The following table holds results for 9 crystals of three elements, namely their minimum direct gap, effective hole mass and effective electron mass. These were computed with PBE+D3 in PySCF 2.15.1. The crystal structures used here were relaxed beforehand with PBE+D3(BJ). No calculation is involved in the mean atomic mass, which is obtained from the formula.

| crystal | structure | minimum direct gap (eV) | hole mass (mₑ) | mean atomic mass (u) | electron mass (mₑ) |
|---|---|---|---|---|---|
| HgSnS3 | R-3 | 0.6 | 0.4 | 83 | 0.1 |
| In4Se3S | Cm | 0.4 | 0.1 | 91 | 0.1 |
| In2SeS | P-3m1 | 0.5 | 0.2 | 85 | 0.1 |
| In2SeS | P6_3mc | 0.5 | 0.2 | 85 | 0.1 |
| GaInS2 | P-6m2 | 1.0 | 0.3 | 62 | 0.2 |
| Ga4SeS3 | P3m1 | 1.3 | 0.3 | 57 | 0.2 |
| GaInS2 | Pm | 1.0 | 0.3 | 62 | 0.2 |
| Bi3SbS6 | R3m | 0.5 | 0.3 | 94 | 0.2 |
| SnPb3I8 | P2/m | 2.0 | 1.0 | 146 | 0.3 |

Across most of the table, the crystals with a larger minimum direct gap are also the ones with a larger effective hole mass. One exception is Ga4SeS3 compared with HgSnS3: its minimum direct gap is larger, 1.3 eV against 0.6 eV, but its effective hole mass of 0.3 mₑ is smaller than the 0.4 mₑ of HgSnS3.